The 14 crystals that contain arsenic in the following table are characterised by their minimum direct gap, formation energy and density, each value being the result of a calculation with PBEsol in the unnamed plane-wave code.

```
crystal             minimum direct gap (eV)  formation energy (eV/atom)  density (g/cm³)
Al2Ga3Sb4As (Imm2)                      0.3                      -0.143              5.0
Ba2PbAs2 (Cmc2_1)                       0.6                      -0.861              6.4
La2BeAs2Te (P-6m2)                      1.4                      -0.831              4.8
AlAuAsBr (Cc)                           1.4                      -0.359              5.7
Al3B2AsP4 (R3m)                         0.7                      -0.173              2.9
Al2InAs2P (I-4m2)                       1.2                      -0.376              4.1
AlGa2AsP2 (Imm2)                        1.7                      -0.420              4.0
Al6As5P (Cm)                            1.7                      -0.457              3.5
ScAsO4 (I-4)                            4.8                      -2.203              2.2
Ga6AsN5 (P31m)                          1.0                      -0.399              6.1
ZnAl4As4Se (R3m)                        1.5                      -0.481              4.0
SrCa2As2 (P-3m1)                        1.7                      -1.174              3.6
Ga3As2P (Imm2)                          0.8                      -0.343              5.0
Al2In2As3P (Pm)                         0.8                      -0.315              4.5
```

The minimum direct gap broadly moves against the formation energy, so that crystals whose formation energy is higher tend to have a minimum direct gap that is smaller. Compare AlAuAsBr and Ba2PbAs2. Although the formation energy of AlAuAsBr is higher (-0.359 eV/atom against -0.861 eV/atom), its minimum direct gap (1.4 eV) is larger than the 0.6 eV of Ba2PbAs2.